## Computed ionisation energy, minimum direct gap and electron affinity for a set of films with (110) faces

Calculations with PBEsol in GPAW give the ionisation energy, minimum direct gap and electron affinity of the 10 films with (110) faces listed below. The geometries are those obtained by relaxing each crystal with PBE.

```
crystal,crystal structure,film,ionisation energy (eV),minimum direct gap (eV),electron affinity (eV)
Cs2PbCl6(110),Fm-3m,7.7 Å,7.3,1.62,5.67
CsRbPtCl6(110),F-43m,3.7 Å,6.5,2.20,4.26
Y2Si2O7(110),C2/m,10.8 Å,6.3,4.20,2.14
BaCl2(110),fluorite,15.5 Å,6.2,4.76,1.42
BP(110),zinc blende,16.1 Å,5.5,1.39,5.20
InAs(110),zinc blende,6.6 Å,5.0,0.81,4.47
MgSe(110),rock salt,9.7 Å,4.9,0.59,4.32
CaHF(110),half-Heusler,11.6 Å,4.9,4.46,0.75
Si(110),diamond,"5.8 Å, H-capped",4.9,1.40,3.45
Ba2S3(110),I4_1md,6.5 Å,4.0,1.66,2.36
```

As a rule, though not without exceptions, a larger minimum direct gap goes with a smaller electron affinity in this table. Cs2PbCl6(110) and MgSe(110) go against the tendency. With 1.62 eV against 0.59 eV, the minimum direct gap of Cs2PbCl6(110) is larger, while its electron affinity, 5.67 eV, is larger than that of MgSe(110), 4.32 eV. Of all entries, Cs2PbCl6(110) shows the largest electron affinity and CaHF(110) the smallest electron affinity.